Here we have 12 point defects in crystals that contain sulfur. For each one the table gives the maximum gap near the Fermi level and change in volume per atom. These are calculated values, from PBEsol runs in the unnamed plane-wave code.

| crystal | crystal structure | defect | max. gap near the Fermi level (eV) | change in volume (%) |
|---|---|---|---|---|
| ZnCd5S6 | P3m1 | P-doped, cell of 36 atoms | 0.9 | 0.03 |
| Zn6Te3SeS2 | P31m | Al-doped, cell of 36 atoms | 0.3 | 1.03 |
| SnS2 | Fd-3m | 25% Mg | 0.8 | -2.13 |
| ZnS | wurtzite | Na-doped, cell of 36 atoms | 2.1 | 1.66 |
| Na2PS3 | C2/m | Ca-doped, cell of 36 atoms | 2.2 | 0.72 |
| SiSnSe2S2 | C2 | 25% Cl | 0.8 | 3.75 |
| Cd3SeS2 | Cm | As-doped, cell of 36 atoms | 0.5 | -0.21 |
| Cu2S | P4_32_12 | 12.5% P | 0.5 | 0.03 |
| Zr2SN2 | P6_3/mmc | 12.5% As | 0.4 | 0.75 |
| Pb7Se2S5 | P-1 | Au-doped, cell of 28 atoms | 0.2 | -1.95 |
| CdAg2SnSe2S2 | Fmm2 | 25% Zn | 0.6 | -0.37 |
| Se3S | P3_121 | As-doped, cell of 36 atoms | 0.6 | -1.25 |

For SiSnSe2S2 with 25% Cl the change in volume per atom is 3.75 %. No crystal in the table goes above that. For SnS2 with 25% Mg it is -2.13 %, and none goes below. Now compare maximum gap near the Fermi level and change in volume per atom. In this table there is no clear relation between them.